# Crystals of three elements and their reflectance at 589 nm, refractive index at 193 nm and extinction coefficient at 193 nm

Calculations with r2SCAN (shifted to the DD-PBE0 gap) in VASP provide the reflectance at 589 nm, refractive index at 193 nm and extinction coefficient at 193 nm of 6 crystals of three elements, which are given in the table below.

| crystal | reflectance at 589 nm (%) | refractive index at 193 nm | extinction coefficient at 193 nm |
|---|---|---|---|
| MgSiP2 (I-42d) | 26 | 1.92 | 2.7 |
| PbTiO3 (P4mm) | 17 | 2.92 | 1.6 |
| BaTiO3 (P4mm) | 16 | 1.64 | 1.2 |
| Zn2GeO4 (I-42d) | 8 | 1.90 | 0.3 |
| Zn2SiO4 (I-42d) | 6 | 1.88 | 0.1 |
| SiC2N4 (Pn-3m) | 4 | 1.81 | 0.0 |

The reflectance at 589 nm is highest for MgSiP2, at 26 %, and lowest for SiC2N4, at 4 %. If the crystals are ranked by extinction coefficient at 193 nm, the ranking by reflectance at 589 nm is reproduced exactly.